Listed below are the density of states near the Fermi level and volume per atom of 8 crystals that contain selenium, each of them calculated at the PBEsol level with GPAW 26.7.0.

| crystal | structure | DOS within 0.2 eV of the Fermi level (states/eV per atom) | volume per atom (Å³) |
|---|---|---|---|
| Ti4ZnAs4Se | I4/mmm | 0.808 | 19.36 |
| ScSe | NiAs type | 0.687 | 19.84 |
| GaCuSe2 | P4/mmm | 0.401 | 17.88 |
| Cu6SeC | P-6m2 | 0.218 | 12.54 |
| YAsTeSe | R3m | 0.371 | 26.41 |
| AlAuTeSe | P4/nmm | 0.268 | 22.42 |
| YSe | wurtzite | 1.720 | 30.26 |
| HfSnSe4 | P-4m2 | 0.202 | 24.29 |

For the crystals considered here, knowing the volume per atom says little about the density of states near the Fermi level, as no consistent relation between them can be seen. Of all the crystals listed, YSe shows the highest density of states near the Fermi level (1.720 states/eV per atom), while the lowest density of states near the Fermi level belongs to HfSnSe4 (0.202 states/eV per atom).